Below are the minimum direct gap, volume per atom and density of 7 crystals of space group I4/mcm. None of these numbers are measured. They come from PBE calculations done in Quantum ESPRESSO 7.5. Keep in mind that the average atomic mass is simply worked out from the formula and involves no calculation of the crystal.

| crystal | minimum direct gap (eV) | volume per atom (Å³) | density (g/cm³) | mean atomic mass (u) |
|---|---|---|---|---|
| MgTiO3 | 2.3 | 10.6 | 3.75 | 24.03 |
| KHF2 | 7.0 | 14.2 | 2.28 | 19.53 |
| BaZrO3 | 3.2 | 15.1 | 6.06 | 55.31 |
| KGaF4 | 4.8 | 16.0 | 3.20 | 30.80 |
| PdPbF4 | 1.0 | 16.3 | 6.60 | 64.94 |
| AlTlCl4 | 3.6 | 27.0 | 3.83 | 62.19 |
| Ba4NaSb3O | 0.9 | 35.6 | 4.94 | 105.95 |

Of all the entries, KHF2 comes out with the largest minimum direct gap (7.0 eV) and Ba4NaSb3O with the smallest (0.9 eV). Crystals with a larger minimum direct gap tend to have a lower mean atomic mass, though this is a tendency rather than a strict rule. AlTlCl4 and MgTiO3 are a case where the trend breaks. Although AlTlCl4 has the larger minimum direct gap, at 3.6 eV versus 2.3 eV, its mean atomic mass is higher, at 62.19 u versus 24.03 u. Splitting the table helps here: the 3 crystals that contain oxygen average 2.1 eV in minimum direct gap, the others 4.1 eV.